The data set covers 8 point defects in crystals that contain oxygen. For each of them it gives the maximum gap near the Fermi level and maximum atomic spin moment, calculated with r2SCAN using VASP 6.6.1.

```
crystal    crystal structure                                      defect  max. gap near the Fermi level (eV)  max. spin moment of an atom (μB)
CaFeSeO                 Pnma           Fe interstitial, cell of 33 atoms                                0.41                               3.4
Tl2O                       –                              6.25% N, sheet                                0.76                               0.5
HfTi3O8                 Immm  Ti vacancy (site 1 of 2), cell of 35 atoms                                2.03                               0.4
SnO2                       –                              7.14% P, sheet                                1.65                               0.3
LiNbO3                   R3c                  Ge-doped, cell of 40 atoms                                3.47                               0.2
Ba2TaBiO6                R-3         Ta-on-Ba antisite, cell of 40 atoms                                2.11                               0.2
TiO2                  rutile                                    3.12% Br                                2.18                               0.1
Li2TaNbO6                 R3  Li vacancy (site 1 of 2), cell of 39 atoms                                3.70                               0.1
```

On the whole, maximum atomic spin moment and maximum gap near the Fermi level move in opposite directions: where the maximum atomic spin moment is larger, the maximum gap near the Fermi level tends to be smaller. One exception is the Ti vacancy in HfTi3O8: its maximum atomic spin moment is larger than that of SnO2 with 7.14% P (0.4 μB against 0.3 μB), yet its maximum gap near the Fermi level is larger, at 2.03 eV against 1.65 eV.